Crystals that contain nitrogen: calculated formation energy, transverse speed of sound, linear thermal expansion coefficient at 300 K and heat capacity at 300 K

Here we compare 10 crystals that contain nitrogen in terms of their formation energy, transverse speed of sound, linear thermal expansion coefficient at 300 K and heat capacity at 300 K. The values were computed with PBEsol, using VASP.

| crystal | structure | formation energy (eV/atom) | transverse speed of sound (km/s) | linear thermal expansion at 300 K (×10⁻⁶/K) | isobaric heat capacity at 300 K (J/(K·mol of atoms)) |
|---|---|---|---|---|---|
| In4PN3 | P-43m | 0.057 | 2.58 | 5 | 21 |
| In3BN4 | P-43m | -0.064 | 3.41 | 4 | 18 |
| Ga3InN4 | Cm | -0.427 | 3.70 | 4 | 18 |
| GaN | P4_2/mnm | -0.570 | 3.89 | 4 | 18 |
| Al2InN3 | P3m1 | -0.906 | 4.20 | 3 | 17 |
| Sc6In2CN | Fm-3m | -0.992 | 4.25 | 8 | 22 |
| GaAlN2 | Cm | -1.068 | 4.88 | 3 | 17 |
| ScZr3N4 | Pm-3m | -2.030 | 4.99 | 6 | 20 |
| YTi3N4 | Pm-3m | -1.708 | 5.48 | 10 | 20 |
| AlB2N3 | P3m1 | -1.085 | 7.48 | 3 | 12 |

The heat capacity at 300 K is highest for Sc6In2CN (22 J/(K·mol of atoms)) and lowest for AlB2N3 (12 J/(K·mol of atoms)). On the whole, the linear thermal expansion coefficient at 300 K is larger in crystals whose heat capacity at 300 K is higher, although not in every case.

Compare In4PN3 with YTi3N4. Although In4PN3 has the higher heat capacity at 300 K (21 J/(K·mol of atoms) versus 20 J/(K·mol of atoms)), its linear thermal expansion coefficient at 300 K of 5 ×10⁻⁶/K is smaller than that of YTi3N4, which is 10 ×10⁻⁶/K. A useful split is between the 3 crystals that contain aluminium and the others. The mean heat capacity at 300 K is 15 J/(K·mol of atoms) for the former and 20 J/(K·mol of atoms) for the latter.